We calculate the minimum optical phonon frequency, maximum zone-centre phonon frequency without LO shift and formation energy of 12 crystals that contain bismuth with SevenNet-l3i5, running SevenNet, and collect the results in this table. The mean atomic mass column needs only the formula of each crystal, not a calculation.

| crystal | structure | min. optical phonon at Γ (cm⁻¹) | mean atomic mass (u) | max. phonon at Γ, no LO shift (cm⁻¹) | formation energy (eV/atom) |
|---|---|---|---|---|---|
| YScBi2O6 | P3m1 | 44.65 | 65 | 513.5 | −2.2395 |
| Rb2Pb3Bi | R-3m | −50.49 | 167 | 64.3 | −0.2307 |
| RbBiO2 | R-3m | −94.98 | 82 | 371.0 | −1.2527 |
| NaNbBi2O6 | P4mm | −144.97 | 63 | 656.6 | −1.6795 |
| Ba2NbBiO6 | Pmm2 | −150.75 | 67 | 728.0 | −2.3464 |
| YAl2BiO6 | I-42m | −150.91 | 45 | 732.1 | −2.6517 |
| KBiO2 | P6_3/mmc | −165.50 | 70 | 409.9 | −1.0692 |
| NbBiO4 | I-4m2 | −174.29 | 61 | 624.9 | −1.9598 |
| Sr2RuBiO6 | P4/mmm | −176.98 | 58 | 670.2 | −1.6588 |
| Ca2TaBiO6 | I4/m | −197.82 | 57 | 775.2 | −2.4468 |
| LaSc2BiO6 | P4/mmm | −210.64 | 53 | 694.9 | −2.6936 |
| BaLiBiTeO6 | F-43m | −240.88 | 58 | 692.8 | −1.5895 |

The data show a tendency for the minimum optical phonon frequency to follow the mean atomic mass, so crystals with a higher mean atomic mass mostly show a higher minimum optical phonon frequency. Compare BaLiBiTeO6 with YAl2BiO6: BaLiBiTeO6 has a higher mean atomic mass (58 u against 45 u), and still its minimum optical phonon frequency is lower (−240.88 cm⁻¹ against −150.91 cm⁻¹). BaLiBiTeO6 shows the lowest minimum optical phonon frequency (−240.88 cm⁻¹), while YScBi2O6 shows the highest (44.65 cm⁻¹). When the phonon table shows a negative frequency, the calculation has found an imaginary mode, so the structure is not stable in its present form.